**Crystals that contain oxygen: formation energy, density and mean nearest-neighbour distance**

We report calculated formation energy, density and mean nearest-neighbour distance for 15 crystals that contain oxygen. Calculations used SevenNet-0 in SevenNet 0.13.0.

```
crystal            structure  formation energy (eV/atom)  density (g/cm³)  mean nearest-neighbour distance (Å)
La3YO6                   R-3                     -3.5065              5.6                               2.3278
ZrHfTiGeO8                P2                     -2.8702              5.5                               1.9415
ZrSiO4                  Cmmm                     -2.8268              4.8                               1.8522
Hf2SnO6                P-3m1                     -2.8184              9.5                               2.1975
KNaTa2O6                Amm2                     -2.6877              6.7                               2.1592
Nb2O5                   P2/m                     -2.5527              4.4                               1.9430
Mg2TaAlO6              Fm-3m                     -2.4908              5.3                               2.0366
NaNbO3                   R3m                     -2.4336              4.2                               2.0383
LuY2Bi3O9               P31m                     -2.3562              8.5                               2.3077
MgGeO3                  C2/c                     -2.1843              4.3                               1.8192
TiSn3O6               P4/mmm                     -1.7483              6.3                               2.1517
MgZn5O6                 P31m                     -1.6720              5.0                               1.9976
SnPbO3      cubic perovskite                     -1.3965              8.8                               2.2335
CsO2                  I4/mmm                     -0.9102              3.7                               1.9259
CdPdO2                  Pmna                     -0.7254              7.1                               2.0999
```

Within this table, mean nearest-neighbour distance does not follow formation energy in any evident way. The highest formation energy is found for CdPdO2, the lowest formation energy for La3YO6.